Change in volume per atom, distance to the site's neighbours and maximum gap near the Fermi level for a set of arsenic-doped crystals that contain carbon

For this exercise we took 6 arsenic-doped crystals that contain carbon and calculated their change in volume per atom, distance to the site's neighbours and maximum gap near the Fermi level with PBE, using VASP. The results are in the table.

| crystal | crystal structure | defect | change in volume (%) | mean distance to neighbours (Å) | max. gap near the Fermi level (eV) |
|---|---|---|---|---|---|
| Si5Ge2C | I-4 | As-doped, cell of 32 atoms | 0.1 | 2.414 | 0.2 |
| Li3LaSeC | P3m1 | As-doped, cell of 24 atoms | 0.2 | 2.613 | 1.5 |
| CaBe2CS | P3m1 | As-doped, +1.2% biaxial strain in the (0001) plane, cell of 30 atoms | 0.8 | 2.272 | 1.1 |
| SiC7 | P-42m | As-doped, −1% biaxial strain in the (001) plane, cell of 32 atoms | 0.8 | 1.809 | 2.4 |
| HfSiC2 | P3m1 | As-doped, cell of 32 atoms | 3.9 | 2.241 | 0.5 |
| SiC | wurtzite | As-doped, cell of 36 atoms | 4.3 | 2.237 | 2.0 |

When we sorted the crystals by distance to the site's neighbours, the change in volume per atom mostly went the other way: where the distance to the site's neighbours was larger, the change in volume per atom was usually smaller. The trend breaks for As-doped HfSiC2 and As-doped SiC7. Although the distance to the site's neighbours of As-doped HfSiC2 is larger (2.241 Å, compared with 1.809 Å for As-doped SiC7), the change in volume per atom of As-doped HfSiC2 is larger (3.9 %, compared with 0.8 %). As-doped CaBe2CS and As-doped HfSiC2 had nearly the same distance to the site's neighbours (2.272 Å and 2.241 Å), but their change in volume per atom differed clearly: 0.8 % against 3.9 %.